Crystals that contain lead: density of states near the Fermi level, density and volume per atom

The 12 crystals that contain lead in the table come with their density of states near the Fermi level, density and volume per atom. These are PBEsol results from SIESTA. The column for mean atomic mass comes from the formula alone.

| crystal | structure | DOS within 0.2 eV of the Fermi level (states/eV per atom) | density (g/cm³) | mean atomic mass (u) | volume per atom (Å³) |
|---|---|---|---|---|---|
| ZnCuPb2O6 | R3 | 0.539 | 8.72 | 63.93 | 12.176 |
| CdPbH4 | P4/mmm | 0.136 | 7.30 | 53.94 | 12.262 |
| SrZrRuPbO6 | Pmmm | 0.450 | 7.44 | 58.31 | 13.007 |
| ZrNbPb2O6 | P4/mmm | 0.323 | 8.40 | 69.45 | 13.730 |
| Mn4HgPb | P-6m2 | 0.858 | 10.76 | 104.59 | 16.146 |
| AuPbO2 | P6_3/mmc | 0.361 | 9.94 | 109.04 | 18.221 |
| Si4Ge4PbC | R3m | 0.236 | 4.98 | 62.21 | 20.722 |
| Ca2Ge3Pb3 | P-4m2 | 0.350 | 7.75 | 114.96 | 24.638 |
| LaPbP | P-6m2 | 0.488 | 7.85 | 125.69 | 26.585 |
| Ge4SnPb4C | R3m | 0.212 | 7.14 | 125.00 | 29.067 |
| Pb5Bi | R32 | 0.501 | 11.15 | 207.50 | 30.909 |
| Ge3Sn4Pb3 | Imm2 | 0.186 | 6.50 | 131.43 | 33.563 |

The volume per atom tends to follow the mean atomic mass. Higher values of one mostly come with higher values of the other. ZnCuPb2O6 and SrZrRuPbO6 go against this tendency. ZnCuPb2O6 has the higher mean atomic mass (63.93 u against 58.31 u), but its volume per atom is smaller (12.176 Å³ against 13.007 Å³). The 4 crystals that contain oxygen have a mean volume per atom of 14.284 Å³. The others average 24.236 Å³. The largest volume per atom in the table belongs to Ge3Sn4Pb3, at 33.563 Å³. The smallest belongs to ZnCuPb2O6, at 12.176 Å³.